## Crystals that contain gallium: density and Poisson's ratio

The table below lists the density and Poisson's ratio of 7 crystals that contain gallium, all calculated with PET-OMAD-S in UPET 0.3.1.

| crystal | structure | density (g/cm³) | Poisson's ratio |
|---|---|---|---|
| Al3GaSb4 | P-43m | 4.57 | 0.248 |
| Ga5Bi3P2 | Imm2 | 6.55 | 0.290 |
| AlGaAu | half-Heusler | 8.91 | 0.403 |
| Al2Ga5In3Sb10 | Pm | 5.37 | 0.280 |
| ScAl2Ga3N6 | P-4m2 | 4.71 | 0.307 |
| GaAlSb2 | C2/m | 6.23 | 0.314 |
| Ga2In3As3P2 | R3m | 5.14 | 0.286 |

The Poisson's ratio is highest for AlGaAu and lowest for Al3GaSb4, with values of 0.403 and 0.248 respectively. Taken as a whole, the entries with a higher Poisson's ratio also show a higher density in most cases.

The trend does not hold for ScAl2Ga3N6 and Al2Ga5In3Sb10. Although the Poisson's ratio of ScAl2Ga3N6 is higher (0.307 compared with 0.280), its density of 4.71 g/cm³ is lower than the 5.37 g/cm³ of Al2Ga5In3Sb10. The 3 crystals that contain antimony have a mean Poisson's ratio of 0.281, compared with 0.322 for the others. Whether all of these crystals can actually be made is not shown by such calculations, and some are known only on paper.